# Table: minimum direct gaps for crystals of space group R-3c that contain oxygen

This page gives calculated minimum direct gaps for 9 crystals of space group R-3c that contain oxygen. The calculations were done in ABINIT 10.8.3 at the PBE level. Unlike the other columns, the mean atomic mass needs no calculation beyond the formula.

| crystal | minimum direct gap (eV) | mean atomic mass (u) |
|---|---|---|
| Al2O3 | 5.899 | 20 |
| ScBO3 | 4.221 | 21 |
| ZnCO3 | 4.618 | 25 |
| GaBO3 | 3.783 | 26 |
| Sc2O3 | 4.279 | 28 |
| LiNbO3 | 2.628 | 30 |
| ScInO3 | 1.911 | 42 |
| LaGaO3 | 3.437 | 51 |
| AlBiO3 | 2.706 | 57 |

There is a rough trend that the mean atomic mass is lower where the minimum direct gap is larger. The trend breaks for LaGaO3 and LiNbO3. LaGaO3 has a minimum direct gap of 3.437 eV and LiNbO3 one of 2.628 eV, yet the mean atomic mass is 51 u for LaGaO3 and 30 u for LiNbO3, so higher for LaGaO3.